9 crystals with the hcp structure. Columns: lattice parameter c, density and mean nearest-neighbour distance. Values calculated with SevenNet-l3i5, run in SevenNet.

```
crystal  c (Å)  density (g/cm³)  mean nearest-neighbour distance (Å)
K        7.730              0.9                               4.7335
Sr       7.005              2.6                               4.2571
Cd       5.766              8.1                               3.0382
Dy       5.663              8.4                               3.5167
Mn       3.987              8.5                               2.4602
Fe       3.905              9.0                               2.4162
Lu       5.503              9.8                               3.4209
Bi       5.822             11.0                               3.5339
Tc       4.423             11.1                               2.7260
```

Where the lattice parameter c is larger, the mean nearest-neighbour distance is mostly larger too. Counterexample: lattice parameter c of Cd is larger than that of Dy (5.766 Å, 5.663 Å), yet the mean nearest-neighbour distance of Cd is smaller (3.0382 Å, 3.5167 Å). The largest mean nearest-neighbour distance belongs to K (4.7335 Å) and the smallest to Fe (2.4162 Å).